# Calculated effective electron mass, minimum direct gap and effective hole mass of crystals that contain selenium

Listed below are 6 crystals that contain selenium and their effective electron mass, minimum direct gap and effective hole mass, each computed in GPAW 26.7.0 with MS2. The geometries were taken from an earlier relaxation with PBEsol.

| crystal | structure | electron mass (mₑ) | minimum direct gap (eV) | hole mass (mₑ) |
|---|---|---|---|---|
| Zn2SeS | Cm | 0.160 | 2.063 | 0.396 |
| MgZnSe2 | P3m1 | 0.158 | 2.113 | 0.389 |
| Na2Cd3Se4 | P-43m | 0.145 | 1.345 | 0.379 |
| MgZn2Se3 | I-4m2 | 0.153 | 2.133 | 0.366 |
| Ga2HgSe4 | I-4 | 0.135 | 1.363 | 0.272 |
| ZnCd2Te2Se | P3m1 | 0.093 | 0.429 | 0.229 |

When the crystals are compared in pairs, the one with the larger effective hole mass usually also has the larger effective electron mass. This does not hold for Na2Cd3Se4 compared with MgZn2Se3. With a larger effective hole mass, 0.379 mₑ versus 0.366 mₑ, Na2Cd3Se4 nonetheless has a smaller effective electron mass, 0.145 mₑ versus 0.153 mₑ. Of the crystals listed, Zn2SeS has the largest effective electron mass, 0.160 mₑ, and ZnCd2Te2Se has the smallest effective electron mass, 0.093 mₑ.